For 9 zirconium vacancies in crystals that contain sulfur, the table reports the defect formation energy and gap between filled and empty levels as calculated with PBE+D3(BJ) in VASP.

```
crystal    crystal structure                                      defect  defect formation energy (eV)  gap between filled and empty levels (eV)
ZrHfSe2S2               P3m1                Zr vacancy, cell of 23 atoms                           6.5                                       0.8
Zr2SeS3                P-3m1  Zr vacancy (site 2 of 3), cell of 35 atoms                           7.1                                       0.4
ZrS2               CdI2 type                Zr vacancy, cell of 26 atoms                           2.0                                       1.0
ZrSnS4                  P3m1                Zr vacancy, cell of 23 atoms                           6.7                                       1.1
ZrHfS4                  P2/m                Zr vacancy, cell of 23 atoms                           7.3                                       1.0
ZrHfSe3S                P3m1                Zr vacancy, cell of 23 atoms                           6.5                                       0.5
ZrHf2SeS5               P3m1                Zr vacancy, cell of 35 atoms                           6.8                                       0.6
ZrSnSe2S2               P3m1                Zr vacancy, cell of 23 atoms                           6.5                                       1.0
ZrHfSeS3                P3m1                Zr vacancy, cell of 23 atoms                           6.1                                       0.8
```

The Zr vacancy in ZrSnS4 shows the largest gap between filled and empty levels in the table, at 1.1 eV, while the Zr vacancy in Zr2SeS3 shows the smallest gap between filled and empty levels, at 0.4 eV. No clear pattern connects the defect formation energies in this table with the gaps between filled and empty levels. Each defect is neutral, and its energy counts atoms as exchanged with the pure elements.